### Films that contain sodium: mean nearest-neighbour distance and density of states near the Fermi level

Here we look at 6 films that contain sodium. Their mean nearest-neighbour distance and density of states near the Fermi level were calculated in VASP 6.6.1 with PBEsol, and the table below shows the results.

<table>
<tr><th>crystal</th><th>crystal structure</th><th>film</th><th>mean nearest-neighbour distance (Å)</th><th>DOS within 0.2 eV of the Fermi level (states/eV per atom)</th></tr>
<tr><td>NaTl2Ag(001)</td><td>–</td><td>8 Å, Ag at the surface</td><td>2.995</td><td>0.701</td></tr>
<tr><td>NaLi(110)</td><td>–</td><td>10 Å, Na at the surface</td><td>2.949</td><td>0.491</td></tr>
<tr><td>Na6ZnSn2(010)</td><td>C2/m</td><td>10.9 Å</td><td>2.916</td><td>0.191</td></tr>
<tr><td>NaNiSe2(001)</td><td>C2/c</td><td>4.9 Å</td><td>2.388</td><td>0.741</td></tr>
<tr><td>NaO2(010)</td><td>Pnnm</td><td>11.1 Å</td><td>1.667</td><td>1.159</td></tr>
<tr><td>Na3N2O4(010)</td><td>–</td><td>8 Å, N at the surface</td><td>1.611</td><td>1.037</td></tr>
</table>

Of all the crystals here, NaO2(010) has the highest density of states near the Fermi level (1.159 states/eV per atom), while Na6ZnSn2(010) has the lowest (0.191 states/eV per atom). Crystals with a larger mean nearest-neighbour distance tend to have a lower density of states near the Fermi level. You can see an exception in NaTl2Ag(001) and Na6ZnSn2(010): NaTl2Ag(001) has the larger mean nearest-neighbour distance of the two, 2.995 Å compared with 2.916 Å, and still its density of states near the Fermi level (0.701 states/eV per atom) is higher than that of Na6ZnSn2(010) (0.191 states/eV per atom).